**Results for crystals of space group P6_322: formation energy, density and volume per atom**

For 13 crystals of space group P6_322, I calculated the formation energy, density and volume per atom with PET-OMat-S as implemented in UPET. The results are collected in the following table. The mean atomic mass in the table is not a result of the calculations but follows directly from the chemical formula.

```
crystal,formation energy (eV/atom),density (g/cm³),volume per atom (Å³),mean atomic mass (u)
Mo3N,-0.2526,9.444,13.27,75.46
Ca2ZnTe3,-1.0549,4.787,30.54,88.06
Al5W,-0.1504,5.729,15.40,53.12
Zr3C2N,-1.0774,6.750,12.78,51.95
Ni3N,0.0132,8.018,9.84,47.52
Cu5W,0.3327,10.937,12.69,83.60
W3N,-0.0609,17.449,13.45,141.38
Zr3N,-0.9893,6.548,18.24,71.92
Ta3CoS6,-0.9929,7.808,16.89,79.41
NbAl5,-0.2201,3.866,16.31,37.97
Fe3N,-0.0902,7.463,10.10,45.39
Ni3C,0.0342,7.985,9.78,47.02
Co3N,0.0515,8.210,9.65,47.70
```

The formation energy and the volume per atom mostly move in opposite directions in this table: a higher formation energy usually goes with a smaller volume per atom. For NbAl5 and Zr3C2N, the trend is reversed: NbAl5 has the higher formation energy of the two (−0.2201 eV/atom and −1.0774 eV/atom), but the volume per atom of NbAl5 (16.31 Å³) is larger than that of Zr3C2N (12.78 Å³). Of the crystals in the table, Ca2ZnTe3 has the largest volume per atom (30.54 Å³) and Co3N the smallest (9.65 Å³).